This table lists the estimated Vickers hardness, effective electron mass, mean nearest-neighbour distance and effective hole mass of 7 crystals that contain carbon, as calculated with PBE in the unnamed plane-wave code.

| crystal | estimated Vickers hardness (GPa) | electron mass (mₑ) | mean nearest-neighbour distance (Å) | hole mass (mₑ) |
|---|---|---|---|---|
| Si14Ge4SnC (P1) | 9.1 | 0.29 | 2.27 | 0.21 |
| Ge3C5 (P-43m) | 26.6 | 0.34 | 1.78 | 0.51 |
| SiC (R3m) | 28.0 | 0.35 | 1.89 | 0.61 |
| Si7SnC8 (Pm) | 24.5 | 0.36 | 1.90 | 0.67 |
| SnC7 (P-43m) | 29.2 | 0.48 | 1.72 | 0.37 |
| GeSnC6 (P-42m) | 25.1 | 0.53 | 1.77 | 0.42 |
| SiSn3C4 (P-43m) | 15.0 | 2.27 | 2.03 | 0.51 |

The highest estimated Vickers hardness in the table belongs to SnC7 (29.2 GPa), the lowest to Si14Ge4SnC (9.1 GPa). Mean nearest-neighbour distance and estimated Vickers hardness tend to move in opposite directions here: a higher estimated Vickers hardness mostly comes with a smaller mean nearest-neighbour distance. One exception is SiC: its estimated Vickers hardness is higher than that of GeSnC6 (28.0 GPa against 25.1 GPa), yet its mean nearest-neighbour distance is larger (1.89 Å against 1.77 Å).